Calculations with PET-OMAD-S in UPET gave the shear modulus, transverse speed of sound and Grüneisen parameter of 9 crystals of space group Pm-3m, which are collected in this table.

| crystal | shear modulus (GPa) | transverse speed of sound (km/s) | Grüneisen parameter at 300 K |
|---|---|---|---|
| Mg3CdO4 | 88.65 | 4.3 | 1.934 |
| Ca4Te3Se | 26.31 | 2.5 | 1.905 |
| Na4ICl3 | 12.65 | 2.2 | 1.866 |
| SrCa3F8 | 41.13 | 3.4 | 1.844 |
| YSc3S4 | 51.94 | 3.6 | 1.836 |
| Ba3SrF8 | 24.05 | 2.2 | 1.835 |
| Rb4ICl3 | 7.36 | 1.6 | 1.807 |
| Ba3SrTe4 | 16.90 | 1.8 | 1.718 |
| Y4As3P | 49.42 | 3.0 | 1.045 |

No crystal in the table had a shear modulus above that of Mg3CdO4, which was 88.65 GPa, or below that of Rb4ICl3, which was 7.36 GPa. In most cases, a higher transverse speed of sound went with a higher shear modulus. The tendency did not hold for Na4ICl3 and Ba3SrTe4. Na4ICl3 had a transverse speed of sound of 2.2 km/s and a shear modulus of 12.65 GPa, while Ba3SrTe4 had 1.8 km/s and 16.90 GPa, so the higher transverse speed of sound came with the lower shear modulus.